The table lists the surface energy, electron affinity, band gap and maximum atomic spin moment of 7 films that contain manganese, calculated with PBE in VASP 6.6.1.

```
crystal        crystal structure    film  surface energy (J/m²)  electron affinity (eV)  band gap (eV)  max. spin moment of an atom (μB)
Na2MnCl4(010)               Pbam  18.1 Å                   0.22                     3.4          2.079                              4.46
BaMnO3(11-20)           P6_3/mmc   5.8 Å                   0.72                     3.7          0.426                              2.69
MnZnSO(11-20)               P3m1   5.5 Å                   0.45                     3.9          0.658                              4.38
MgMnS2(010)                   Cm   3.6 Å                   0.35                     4.0          0.447                              4.25
MnCdTe2(100)              Pmn2_1   6.9 Å                   0.25                     4.3          0.524                              4.30
V2Mn2O7(110)                C2/m  15.3 Å                   0.42                     4.9          0.509                              4.34
CaMnO3(100)                 Pnma  10.7 Å                   0.90                     5.1          0.381                              2.70
```

Across the table, the band gap spans from 0.381 eV for CaMnO3(100) up to 2.079 eV for Na2MnCl4(010). Crystals with a larger maximum atomic spin moment tend to have a larger band gap as well. The tendency does not hold for V2Mn2O7(110) and MnCdTe2(100). Although V2Mn2O7(110) has a larger maximum atomic spin moment, 4.34 μB compared with 4.30 μB, its band gap of 0.509 eV is smaller than the 0.524 eV of MnCdTe2(100).